Given below: ionisation energy, electron affinity and band gap of 16 single layers. All values were calculated with PBEsol+D3(BJ), using GPAW. All structures were first relaxed with PBE+D3(BJ).

```
crystal,ionisation energy (eV),electron affinity (eV),band gap (eV)
SnSe2,5.99,5.279,0.715
LiIO4,8.42,5.722,2.700
CaHBr,6.97,2.862,4.112
Bi2Te3,5.24,4.187,1.056
BiSbSe3,5.49,4.788,0.701
MgGeBr6,6.93,5.442,1.490
GaTe,5.10,3.593,1.506
BiClO,7.44,4.781,2.658
LiBiBr4,6.99,4.545,2.442
MgZnBr4,7.15,3.700,3.447
Sb2Te3,4.79,4.005,0.785
GaSe,5.65,3.642,2.009
GeAsSe,5.43,3.516,1.915
InCuTe2,4.48,3.616,0.867
MgCdCl4,7.91,3.815,4.090
Cd3HgBr3Cl5,7.39,4.675,2.714
```

The band gap is largest for CaHBr (4.112 eV) and smallest for BiSbSe3 (0.701 eV). The ionisation energy tends to be higher where the band gap is larger. This does not hold for GaTe and SnSe2. The band gap of GaTe, 1.506 eV, exceeds the 0.715 eV of SnSe2, but the ionisation energy of GaTe is lower: 5.10 eV against 5.99 eV. Another exception follows from the values. Band gap: CaHBr 4.112 eV, LiIO4 2.700 eV. Ionisation energy: CaHBr 6.97 eV, LiIO4 8.42 eV. Thus CaHBr has the larger band gap of the two, while its ionisation energy is lower. For the 4 crystals that contain tellurium, the band gap averages 1.054 eV. For the remaining crystals it averages 2.416 eV. MgGeBr6 and GaTe have nearly the same band gap (1.490 eV and 1.506 eV) but clearly different ionisation energies: 6.93 eV and 5.10 eV.